# Crystals of space group R-3: calculated minimum direct gaps

For 9 crystals of space group R-3, the table reports minimum direct gaps as obtained from calculations with PBE. These calculations were carried out in ABINIT 10.8.3. The crystal structures were relaxed beforehand with PBEsol. The mean atomic mass is not a calculated result. It follows directly from the chemical formula.

| crystal | minimum direct gap (eV) | mean atomic mass (u) |
|---|---|---|
| ZnSnBr6 | 0.867 | 82.94 |
| TiZnBr6 | 1.279 | 74.08 |
| Na2MoSnO6 | 2.541 | 35.66 |
| Al3InO6 | 3.871 | 29.18 |
| YAl3O6 | 5.131 | 26.58 |
| Al3GaO6 | 4.848 | 24.67 |
| MgZrB2O6 | 4.444 | 23.31 |
| Li8SnO6 | 4.153 | 18.01 |
| Li8GeO6 | 4.303 | 14.94 |

Where the mean atomic mass is higher, the minimum direct gap is usually smaller. One exception concerns YAl3O6 and Li8SnO6. Of the two, YAl3O6 has the higher mean atomic mass, at 26.58 u compared with 18.01 u. Its minimum direct gap of 5.131 eV is nevertheless larger than the 4.153 eV found for Li8SnO6.

A mean minimum direct gap of 4.617 eV is found for the 3 crystals that contain aluminium. The other crystals give a mean of 2.931 eV. Of the crystals listed, YAl3O6 has the largest minimum direct gap, at 5.131 eV. The smallest minimum direct gap belongs to ZnSnBr6, at 0.867 eV.